**Calculated surface energy, ionisation energy and band gap for films with (010) faces**

This entry covers 12 films with (010) faces. Their surface energy, ionisation energy and band gap come from LDA calculations run in GPAW.

| crystal | crystal structure | film | surface energy (J/m²) | ionisation energy (eV) | band gap (eV) |
|---|---|---|---|---|---|
| MgZn2S3(010) | Cc | 11.5 Å | 0.684 | 6.2 | 2.58 |
| Ta2O5(010) | Cmmm | 6.5 Å | 0.964 | 5.9 | 1.86 |
| SiO2(010) | Cc | 12.8 Å | 1.931 | 6.6 | 1.78 |
| SnSiO4(010) | Cmmm | 15.9 Å | 1.513 | 7.4 | 1.67 |
| NbAlO4(010) | Cmmm | 12.9 Å | 0.625 | 7.3 | 1.53 |
| GaAl3As4(010) | Cm | 9.9 Å | 0.800 | 5.6 | 1.41 |
| ZnCd2Te2Se(010) | Imm2 | 10.9 Å | 0.406 | 5.3 | 1.01 |
| K2PtS2(010) | Immm | 13.7 Å | 0.583 | 4.2 | 0.54 |
| Ge5Te4S(010) | Cm | 4.1 Å | 0.369 | 4.7 | 0.47 |
| Ge2Sb2Se5(010) | Cm | 11.2 Å | 0.266 | 4.7 | 0.46 |
| CdSb(010) | Pbca | 12.2 Å | 0.466 | 4.6 | 0.34 |
| ZnCdSb3I(010) | Cc | 10.0 Å | 0.653 | 4.9 | 0.32 |

Of all the crystals listed, SnSiO4(010) comes out with the highest ionisation energy (7.4 eV), while K2PtS2(010) has the lowest (4.2 eV). As a rule, the band gap and the ionisation energy go up together here, though not in every case. It does not hold for K2PtS2(010) and ZnCdSb3I(010). Here the crystal with the larger band gap, K2PtS2(010) (0.54 eV against 0.32 eV), is also the one whose ionisation energy is lower (4.2 eV against 4.9 eV). For the 4 crystals that contain oxygen, the mean ionisation energy is 6.8 eV, while the other crystals average 5.0 eV.